## Ionisation energy, electron affinity and band gap of films that contain indium

Below are the ionisation energy, electron affinity and band gap for 15 films that contain indium. I computed every value with PBEsol in CP2K. Geometries: relaxed earlier with PBE, then kept fixed for these calculations.

| crystal | crystal structure | film | ionisation energy (eV) | electron affinity (eV) | band gap (eV) |
|---|---|---|---|---|---|
| Al5In2N7(0001) | – | 15 Å, In at the surface | 2.63 | 2.203 | 0.4 |
| SrIn2As2(11-20) | P6_3/mmc | 8.6 Å | 3.65 | 3.461 | 0.2 |
| Sc4AlInN6(010) | Cmmm | 13.4 Å | 3.87 | 3.521 | 0.4 |
| LiInTe2(110) | I-42d | 6.9 Å | 5.43 | 3.831 | 1.6 |
| Ga2InBiAs2(11-20) | P3m1 | 8.6 Å | 4.44 | 3.906 | 0.5 |
| AlIn4Sb3N2(11-20) | R3m | 4.1 Å | 4.98 | 3.941 | 1.0 |
| InBiO3(100) | Pnma | 12.2 Å | 5.90 | 4.137 | 1.8 |
| InP(110) | zinc blende | 8.4 Å | 5.38 | 4.175 | 1.2 |
| In2AsP(110) | I-42d | 12.9 Å | 4.96 | 4.282 | 0.7 |
| InBP2(11-20) | P3m1 | 7.3 Å | 4.98 | 4.404 | 0.6 |
| InAlN2(110) | I-42d | 10.1 Å | 5.38 | 4.468 | 0.9 |
| AlInO3(010) | Cc | 12.3 Å | 6.54 | 4.562 | 2.0 |
| In3SbAsN(11-20) | P3m1 | 6.3 Å | 4.83 | 4.563 | 0.3 |
| AlIn4P5(11-20) | R3m | 6.2 Å | 5.51 | 4.821 | 0.7 |
| In2O3(10-11) | R-3c | 9.2 Å | 6.68 | 5.880 | 0.8 |

As a rough rule, a higher ionisation energy comes with a larger band gap in these crystals. I note In2O3(10-11) as an exception. Against LiInTe2(110), it has the higher ionisation energy (6.68 eV against 5.43 eV), while its band gap is smaller (0.8 eV against 1.6 eV). The band gap of AlInO3(010), 2.0 eV, is the largest band gap here, while that of SrIn2As2(11-20), 0.2 eV, is the smallest band gap.